## Table of band gap and effective hole mass for crystals of space group P3m1 that contain sulfur

We ran r2SCAN+rVV10 calculations in VASP 6.6.1 on 9 crystals of space group P3m1 that contain sulfur, and the table shows the resulting band gap and effective hole mass. Unlike the other columns, the mean atomic mass comes straight from the formula rather than from the calculations.

```
crystal,mean atomic mass (u),band gap (eV),hole mass (mₑ)
Ga3InS4,57,1.710,0.5
BeCdSeS,58,1.489,0.4
ScGeBi3S7,81,1.159,1.5
PtSnS4,74,1.149,1.2
HfPtS4,84,1.046,1.2
ScGe2SbS5,52,0.865,1.2
Hf5Se7S3,103,0.711,0.3
WMoTe2S2,100,0.631,0.9
HfSnSe3S,94,0.603,0.3
```

Looking at the band gap, the values span from 0.603 eV for HfSnSe3S to 1.710 eV for Ga3InS4. Sorting the table by band gap shows the mean atomic mass mostly falling, so crystals with a larger band gap usually have a lower mean atomic mass.

ScGeBi3S7 and ScGe2SbS5 break the pattern: ScGeBi3S7 has the larger band gap of the two (1.159 eV versus 0.865 eV), and still its mean atomic mass (81 u) is higher than that of ScGe2SbS5 (52 u). A further exception is found in Hf5Se7S3 and HfSnSe3S, where Hf5Se7S3 has the larger band gap of the two (0.711 eV versus 0.603 eV) while its mean atomic mass (103 u) is higher than that of HfSnSe3S (94 u). Averaged over the 3 crystals that contain hafnium, the band gap is 0.787 eV, compared with 1.167 eV for the rest.